## A table of crystals with the Heusler structure with their Fermi velocity and density of states near the Fermi level

The table below lists the Fermi velocity and density of states near the Fermi level of 10 crystals with the Heusler structure, as calculated with LDA in VASP 6.6.1. All structures entered the calculations in the form obtained from an earlier relaxation with PBE. The mean atomic mass requires no calculation of the kind described above, since it is fixed by the formula.

```
crystal  mean Fermi velocity (×10⁵ m/s)  DOS within 0.2 eV of the Fermi level (states/eV per atom)  mean atomic mass (u)
Cu2AgSn                          11.649                                                        0.2                 88.42
LiAg2Ge                           9.722                                                        0.3                 73.83
TiTaRe2                           6.174                                                        0.5                150.31
LiNi2Sn                           5.404                                                        0.6                 60.76
LiCrRu2                           3.427                                                        0.8                 65.27
TiAlNi2                           3.013                                                        0.9                 48.06
VCo2Si                            1.718                                                        1.3                 49.22
VCo2Ge                            1.555                                                        1.3                 60.36
VCo2Sn                            1.442                                                        1.4                 71.88
VCo2Pb                            1.308                                                        1.4                 94.00
```

In most cases, the crystals whose Fermi velocity is higher are those whose density of states near the Fermi level is lower. The mean Fermi velocity is 1.506 ×10⁵ m/s among the 4 crystals that contain vanadium and 6.565 ×10⁵ m/s among the rest.